Here I collect 13 crystals that contain oxygen and give their onset of strong absorption, minimum direct gap, reflectance at 589 nm and median optical transition energy, each calculated with HSE06 using VASP 6.6.1.

```
crystal           structure  onset of absorption above 10 per μm (eV)  minimum direct gap (eV)  reflectance at 589 nm (%)  median optical transition energy (eV)
MgSiO3                  R-3                                      8.84                      8.3                          6                                 15.623
GeCO4                   I-4                                      7.85                      7.5                          6                                 14.395
MgO               rock salt                                      7.06                      6.6                          6                                 13.551
Sc2Ge2O7               C2/m                                      6.91                      6.4                          8                                 11.172
Ba2SnO4              I4/mmm                                      5.37                      4.8                         10                                 10.543
GeSnO4                  I-4                                      5.23                      5.0                          5                                 11.501
Rb2KNb3O9              P3m1                                      5.03                      4.3                         13                                  9.460
Ba2HfTiO6            P4/mmm                                      4.64                      3.5                         13                                  9.873
Ba2TaBiO6              C2/m                                      4.28                      3.6                         14                                  8.569
GeSnO3     cubic perovskite                                      4.19                      3.5                         17                                  6.165
ZrGe2SnO6            P4/mmm                                      3.85                      2.8                         19                                  6.134
Li3BiO4               I-43m                                      3.56                      2.9                         11                                  9.309
W3MoO12                I4mm                                      2.66                      1.5                         18                                  6.508
```

- Of all the crystals here, MgSiO3 has the highest median optical transition energy (15.623 eV), while ZrGe2SnO6 has the lowest (6.134 eV).
- A higher reflectance at 589 nm usually goes with a lower median optical transition energy here.
- The tendency does not hold for MgSiO3 and GeSnO4. The reflectance at 589 nm of MgSiO3 is 6 % and that of GeSnO4 is 5 %, but the median optical transition energy of MgSiO3, 15.623 eV, is higher than the 11.501 eV of GeSnO4.